Calculated elastic constant C13, elastic constant C44 and volume per atom, crystals of space group R-3

I computed elastic constant C13, elastic constant C44 and volume per atom for 8 crystals of space group R-3 with SevenNet-l3i5, using SevenNet. The results are in the table.

| crystal | C13 (GPa) | C44 (GPa) | volume per atom (Å³) |
|---|---|---|---|
| La3Pd2 | 40.90 | 5 | 28.32 |
| NiMo6S8 | 44.02 | 17 | 17.92 |
| Lu3AlO6 | 120.29 | 71 | 12.48 |
| La2AlRuO6 | 131.56 | 40 | 11.98 |
| Li2NbBiO6 | 87.44 | 73 | 11.73 |
| Li2NbSbO6 | 101.66 | 102 | 10.95 |
| Li2NbAsO6 | 108.32 | 118 | 10.01 |
| AlGaO3 | 111.33 | 86 | 9.39 |

The volume per atom and the elastic constant C44 tend to move in opposite directions here. Compare Lu3AlO6 and La2AlRuO6. The volume per atom of Lu3AlO6 is larger (12.48 Å³ against 11.98 Å³), but its elastic constant C44, 71 GPa, is higher than that of La2AlRuO6, 40 GPa. The elastic constant C44 ranges from 5 GPa for La3Pd2 to 118 GPa for Li2NbAsO6. The 3 crystals that contain niobium have a mean elastic constant C44 of 98 GPa. The others average 44 GPa. Along the group series Li2NbAsO6 118 GPa, Li2NbSbO6 102 GPa, Li2NbBiO6 73 GPa, the elastic constant C44 falls without a break.